## Results for crystals with the bcc structure: Fermi velocity, lattice parameter a and density

The table below lists the Fermi velocity, lattice parameter a and density of 8 crystals with the bcc structure, calculated with r2SCAN+D3(BJ) in VASP 6.6.1.

\begin{tabular}{lrrr}
\hline
crystal & mean Fermi velocity (×10⁵ m/s) & a (Å) & density (g/cm³) \\
\hline
Bi & 14.1 & 3.93 & 11.450 \\
Al & 16.7 & 3.16 & 2.837 \\
Sb & 15.1 & 3.74 & 7.705 \\
K & 9.0 & 5.29 & 0.876 \\
Li & 9.2 & 3.44 & 0.569 \\
Ca & 4.1 & 4.40 & 1.567 \\
Pb & 13.9 & 3.92 & 11.395 \\
Ag & 14.4 & 3.24 & 10.528 \\
\hline
\end{tabular}

The highest Fermi velocity here is that of Al, 16.7 ×10⁵ m/s, and the lowest is found for Ca, 4.1 ×10⁵ m/s. The lattice parameter a and the Fermi velocity broadly move in opposite directions. A crystal with a larger lattice parameter a will usually have a lower Fermi velocity, though not always. Bi and Li go against this tendency. The lattice parameter a is larger for Bi (3.93 Å) than for Li (3.44 Å), whereas the Fermi velocity of Bi, 14.1 ×10⁵ m/s, is higher than that of Li, 9.2 ×10⁵ m/s.